Mean nearest-neighbour distance and density for crystals of space group P3m1

This table collects 16 crystals of space group P3m1 together with their mean nearest-neighbour distance and density. The values come from calculations with r2SCAN, run in VASP 6.6.1. The mean atomic mass in the table is not a result of the calculations. It follows directly from the chemical formula.

| crystal | mean atomic mass (u) | mean nearest-neighbour distance (Å) | density (g/cm³) |
|---|---|---|---|
| Al4PN3 | 22.6 | 1.94 | 3.018 |
| NbMoSi3C5 | 33.3 | 1.93 | 4.789 |
| HfTiSi4C6 | 34.2 | 1.92 | 4.872 |
| Ga3BP2N2 | 38.7 | 1.99 | 4.528 |
| Si5Ge4Sn3C4 | 52.2 | 2.17 | 4.886 |
| HfTi2CN2 | 52.4 | 2.17 | 8.297 |
| Ca8MgCdSe10 | 62.4 | 2.84 | 3.354 |
| GaIn2AsP2 | 72.7 | 2.47 | 4.878 |
| TiWSeS | 85.7 | 2.48 | 9.151 |
| In3Ni2Cu3Pd4 | 89.8 | 2.58 | 10.150 |
| Cd6TeSe3S2 | 91.9 | 2.62 | 5.317 |
| GaIn5SbAs5 | 95.0 | 2.61 | 5.522 |
| In4SbAs2P | 95.2 | 2.64 | 5.375 |
| Mn4Hg2TeSe5 | 95.3 | 2.60 | 5.660 |
| ZnCd3TeSe3 | 95.9 | 2.61 | 5.521 |
| Ge5Pb3 | 123.1 | 2.61 | 7.124 |

Crystals with a larger mean nearest-neighbour distance mostly have a higher mean atomic mass as well. Ca8MgCdSe10 and Mn4Hg2TeSe5 go against this. With 2.84 Å, Ca8MgCdSe10 has the larger mean nearest-neighbour distance (for Mn4Hg2TeSe5 it is 2.60 Å), but the mean atomic mass of Ca8MgCdSe10, 62.4 u, is lower than that of Mn4Hg2TeSe5, 95.3 u.